The table lists the mean nearest-neighbour distance and Fermi velocity of 9 crystals of space group P4/mmm, calculated with LDA in GPAW.

| crystal | mean nearest-neighbour distance (Å) | mean Fermi velocity (×10⁵ m/s) |
|---|---|---|
| NaPb | 3.32 | 10.98 |
| TaAu | 2.85 | 6.19 |
| NbAl | 2.78 | 5.15 |
| Ti2CuRu | 2.61 | 2.72 |
| Ga2PtRu | 2.58 | 7.58 |
| Ga2IrRu | 2.57 | 6.29 |
| CsCeO2 | 2.42 | 1.12 |
| ZrTaC2 | 2.25 | 7.41 |
| TiMoCN | 2.12 | 6.25 |

For these crystals, the Fermi velocity is not a useful indicator of the mean nearest-neighbour distance. With a Fermi velocity of 6.19 ×10⁵ m/s for TaAu and 6.25 ×10⁵ m/s for TiMoCN, the two are almost equal in Fermi velocity. Their mean nearest-neighbour distance, at 2.85 Å and 2.12 Å, is not. The extremes of mean nearest-neighbour distance are 3.32 Å for NaPb and 2.12 Å for TiMoCN.